# Band gap and formation energy for a set of crystals of space group P1

The table below lists the band gap and formation energy of 11 crystals of space group P1, as calculated with PBEsol in GPAW.

| crystal | band gap (eV) | formation energy (eV/atom) |
|---|---|---|
| MgZn3Cd4O8 | 0.198 | −1.36 |
| Si6Ge5C | 0.000 | 0.12 |
| GeSnSe3S | 1.314 | −0.27 |
| Li2AlInSeS3 | 2.633 | −1.07 |
| HfTi2Si3O12 | 4.167 | −2.90 |
| Si4Ge4SnPb3 | 0.000 | 0.20 |
| YScAl2N4 | 0.925 | −1.46 |
| Al2GaInSbAs3 | 0.580 | −0.27 |
| Al10Sb5As4P | 0.966 | −0.26 |
| Ge2SnPbBi4Te10 | 0.151 | −0.16 |
| Si2SnS2O4 | 2.002 | −1.73 |

For the 3 crystals that contain oxygen, the mean band gap amounts to 2.122 eV, compared with 0.821 eV for the remainder of the table. In most cases, the crystals whose formation energy is higher are those whose band gap is smaller. One exception is Al10Sb5As4P. Its formation energy of −0.26 eV/atom exceeds the −1.36 eV/atom of MgZn3Cd4O8, while its band gap, at 0.966 eV, is larger than that of MgZn3Cd4O8, at 0.198 eV. It is well known that PBEsol tends to give band gaps smaller than those measured.